### The maximum gap near the Fermi level, distance to the site's neighbours and change in volume per atom of gallium-doped crystals as calculated

For 11 gallium-doped crystals, the following table gives the maximum gap near the Fermi level, distance to the site's neighbours and change in volume per atom. These values come from calculations with PBEsol, carried out in the unnamed plane-wave code.

```
crystal     crystal structure                      defect  max. gap near the Fermi level (eV)  mean distance to neighbours (Å)  change in volume (%)
AlN                  wurtzite  Ga-doped, cell of 72 atoms                               4.017                             1.94                 0.246
CuBC4N4                 P-43m  Ga-doped, cell of 40 atoms                               2.418                             1.87                -0.378
MgZn2CdS4                P3m1  Ga-doped, cell of 32 atoms                               1.644                             2.40                -0.344
ScIn3S6                    R3  Ga-doped, cell of 40 atoms                               1.413                             2.51                -1.119
Zn3AlInO6                 R3m  Ga-doped, cell of 44 atoms                               1.250                             1.89                 0.602
BeCd3Se2S2               Cmm2  Ga-doped, cell of 32 atoms                               1.026                             2.42                 2.991
In2CdTe4                  I-4  Ga-doped, cell of 35 atoms                               0.695                             2.68                -0.425
Zn3Cd2Se4S                R3m  Ga-doped, cell of 40 atoms                               0.519                             2.42                -0.183
Zn2CdSe3               P6_3mc  Ga-doped, cell of 36 atoms                               0.477                             2.51                 1.347
Cd4Te3S                  Pmm2  Ga-doped, cell of 32 atoms                               0.398                             2.69                -0.108
CdSe              zinc blende  Ga-doped, cell of 32 atoms                               0.392                             2.48                -0.138
```

The table suggests that the distance to the site's neighbours runs against the maximum gap near the Fermi level, so that a larger maximum gap near the Fermi level generally goes along with a smaller distance to the site's neighbours. Ga-doped ScIn3S6 and Ga-doped Zn3Cd2Se4S run against this tendency. Ga-doped ScIn3S6 has the larger maximum gap near the Fermi level (1.413 eV against 0.519 eV), while its distance to the site's neighbours of 2.51 Å is larger than the 2.42 Å of Ga-doped Zn3Cd2Se4S.